Crystals that contain germanium: calculated volume per atom and density

This table contains 11 crystals that contain germanium. Their volume per atom and density were computed in VASP with rSCAN. It should be kept in mind that the mean atomic mass is given by the formula alone.

```
crystal	mean atomic mass (u)	volume per atom (Å³)	density (g/cm³)
IrMoGe2 (P2_1)	108.4	15.20	11.84
GePb3C2 (Cm)	119.7	22.60	8.79
Ge3Sn2Pb7 (P3m1)	158.8	35.67	7.39
GeBiSbTe4 (I-4m2)	130.5	32.73	6.62
GeSe (CsCl type)	75.8	20.68	6.09
TiSi2GeO8 (Immm)	25.4	8.82	4.78
ZrTiGe2O6 (I4mm)	38.0	13.35	4.73
RbGeI3 (R3m)	107.8	41.01	4.36
CaGeCO (P3m1)	35.2	17.07	3.42
Si2Ge (I4_1/amd)	42.9	20.94	3.40
Si3Ge (P3m1)	39.2	20.72	3.14
```

Where the density is higher, the mean atomic mass is mostly higher too. One exception is given by TiSi2GeO8, whose density (4.78 g/cm³) is higher than that of Si2Ge (3.40 g/cm³) while its mean atomic mass (25.4 u) is lower than that of Si2Ge (42.9 u).

The atoms of Si2Ge take up more room than those of TiSi2GeO8, with a volume per atom of 20.94 Å³ against 8.82 Å³. This is why Si2Ge is the less dense of the two even though its atoms are heavier, density being the mean atomic mass divided by the volume per atom. A mean density of 3.77 g/cm³ is found for the 3 crystals that contain silicon, compared with 6.66 g/cm³ for the rest. The density ranges from 3.14 g/cm³ for Si3Ge to 11.84 g/cm³ for IrMoGe2.

It should be kept in mind that the possibility of making all of these crystals is not shown by such calculations. Some of them exist only on paper.